Using the unnamed code at the r2SCAN level, we have calculated the maximum gap near the Fermi level, distance to the site's neighbours and change in volume per atom of 10 point defects in crystals that contain sulfur, and the table below sets them side by side.

```
crystal    crystal structure                      defect  max. gap near the Fermi level (eV)  mean distance to neighbours (Å)  change in volume (%)
Cu2SnS3                   Cc                      25% Zn                               0.260                             2.36                   3.8
Pb3TeSeS                P3m1  In-doped, cell of 24 atoms                               0.294                             2.99                  −1.0
Cu2ZnSnS4              I-42m  Si-doped, cell of 32 atoms                               0.543                             2.17                  −2.5
CdS                rock salt                    6.25% Lu                               0.796                             2.70                   0.9
AlAgHg2S4              I-42m  In-doped, cell of 32 atoms                               0.840                             2.51                   1.0
Sc2S3                   Fddd  Te-doped, cell of 40 atoms                               1.067                             2.84                   1.8
Cu2AgPS4              Pmn2_1  Se-doped, cell of 32 atoms                               1.425                             2.42                   1.1
ZnS              zinc blende                    6.25% Au                               2.205                             2.46                   0.8
Mg2Zn3S5                 R3m  Se-doped, cell of 30 atoms                               2.886                             2.48                   1.0
RbLaS2                  R-3m  Se-doped, cell of 28 atoms                               2.957                             3.03                   0.8
```

In the table, Cu2SnS3 with 25% Zn has the largest change in volume per atom and Si-doped Cu2ZnSnS4 the smallest, with values of 3.8 % and −2.5 % respectively. Within this set of crystals, the distance to the site's neighbours and the change in volume per atom vary without any clear connection between them. Among the crystals, 3 contain zinc. Their change in volume per atom averages −0.2 %, and that of the others averages 1.2 %.